### Crystals of space group P4/mmm: computed density of states near the Fermi level, formation energy, density and Fermi velocity

We calculated density of states near the Fermi level, formation energy, density and Fermi velocity for 12 crystals of space group P4/mmm with WC in GPAW, and the results are collected in the table below.

| crystal | DOS within 0.2 eV of the Fermi level (states/eV per atom) | formation energy (eV/atom) | density (g/cm³) | mean Fermi velocity (×10⁵ m/s) |
|---|---|---|---|---|
| LiInS | 0.3 | −0.5836 | 3.98 | 6.7 |
| Zr2TiAl | 1.1 | −0.1964 | 5.53 | 3.3 |
| LiInO | 0.2 | −1.1432 | 5.70 | 7.6 |
| Al2Pt | 0.4 | −0.5885 | 7.87 | 8.1 |
| Al2Ir | 0.3 | −0.6372 | 8.03 | 8.3 |
| Zr2NiAg | 1.1 | −0.2146 | 8.29 | 3.8 |
| Zr2NiPd | 1.2 | −0.4906 | 8.47 | 3.5 |
| Ti2InW | 0.7 | −0.2149 | 9.62 | 3.4 |
| TiTaC2 | 0.3 | −0.8535 | 9.97 | 7.0 |
| LaPbBi2 | 0.6 | −0.5790 | 10.57 | 6.5 |
| TiRh2W | 0.9 | −0.4205 | 12.47 | 4.1 |
| Al2PtIr | 0.2 | −0.9268 | 13.08 | 8.3 |

Of all the crystals listed, Zr2TiAl has the highest formation energy (−0.1964 eV/atom) and LiInO the lowest (−1.1432 eV/atom). In most cases a higher density of states near the Fermi level goes along with a higher formation energy. The trend breaks for Zr2NiPd and Ti2InW. With 1.2 states/eV per atom against 0.7 states/eV per atom, the density of states near the Fermi level of Zr2NiPd is higher, while its formation energy of −0.4906 eV/atom is lower than the −0.2149 eV/atom of Ti2InW. The 3 crystals that contain zirconium have a mean formation energy of −0.3005 eV/atom, against −0.6608 eV/atom for the rest.